Young's modulus, elastic constant C13 and volume per atom in crystals that contain lithium

Below are 6 crystals that contain lithium. For each, the Young's modulus, elastic constant C13 and volume per atom are given. The values come from PBEsol calculations in the unnamed code.

```
crystal,structure,Young's modulus (GPa),C13 (GPa),volume per atom (Å³)
Li2PbF6,P321,43,24.41,12.08
LiInSe2,I4_1/amd,71,21.20,21.46
LiSbSe2,I4_1/amd,78,13.16,22.39
Li2NbF6,P-31m,85,44.44,10.80
Li2ZrF6,P-31m,92,43.07,11.06
Li2HfF6,P-31m,93,43.01,10.99
```

The elastic constant C13 and the volume per atom tend to move in opposite directions. A higher elastic constant C13 usually comes with a smaller volume per atom. An exception: Li2ZrF6 has a higher elastic constant C13 than Li2HfF6 (43.07 GPa against 43.01 GPa). Its volume per atom is larger all the same (11.06 Å³ against 10.99 Å³). LiSbSe2 has the largest volume per atom in the table, 22.39 Å³. Li2NbF6 has the smallest volume per atom, 10.80 Å³.